Overview of volume per atom and formation energy in crystals of space group I-4 that contain phosphorus

The table lists the volume per atom and formation energy of 11 crystals of space group I-4 that contain phosphorus, calculated with PBEsol in GPAW.

| crystal | volume per atom (Å³) | formation energy (eV/atom) |
|---|---|---|
| AlPO4 | 15.60 | -2.62 |
| AlPS4 | 22.00 | -0.58 |
| Al5SbP4 | 21.97 | -0.46 |
| InPS4 | 23.76 | -0.40 |
| AlPSe4 | 25.43 | -0.35 |
| BPS4 | 18.51 | -0.33 |
| Na2SbPN4 | 12.97 | -0.30 |
| Al4Sb2AsP | 25.11 | -0.29 |
| Zn2GeSnP4 | 21.01 | -0.20 |
| ZnSi2GeP4 | 19.11 | -0.08 |
| TlCuSn2P4 | 23.44 | -0.03 |

The data give no sign of a clear connection between formation energy and volume per atom. For the 5 crystals that contain aluminium, the mean formation energy comes to -0.86 eV/atom. The remaining crystals average -0.22 eV/atom.